### Change in volume per atom, distance to the site's neighbours and maximum atomic spin moment of point defects in crystals that contain oxygen

Each row is one of 6 point defects in crystals that contain oxygen. The change in volume per atom, distance to the site's neighbours and maximum atomic spin moment come from calculations with HSE06. The program was the unnamed code.

| crystal | crystal structure | defect | change in volume (%) | mean distance to neighbours (Å) | max. spin moment of an atom (μB) |
|---|---|---|---|---|---|
| TiO2 | P4_2/mnm | Cr-doped, cell of 24 atoms | −1.215 | 1.91 | 1.71 |
| SrTiO3 | I4/mcm | Ru-doped, cell of 40 atoms | −1.104 | 2.73 | 3.11 |
| HfO2 | P2_1/c | Rh-doped, cell of 24 atoms | −0.849 | 2.14 | 0.54 |
| La2O3 | P-3m1 | V-doped, cell of 45 atoms | −0.581 | 2.55 | 1.47 |
| LaNbO4 | I4_1/a | 10% Ce | −0.225 | 2.49 | 0.95 |
| LiNbO3 | R3c | Gd-doped, cell of 40 atoms | 3.999 | 2.24 | 6.83 |

Of all the crystals here, Gd-doped LiNbO3 has the largest maximum atomic spin moment: 6.83 μB. At the other end sits Rh-doped HfO2, with 0.54 μB. Sorting by distance to the site's neighbours does not sort by maximum atomic spin moment. In this set they seem unrelated.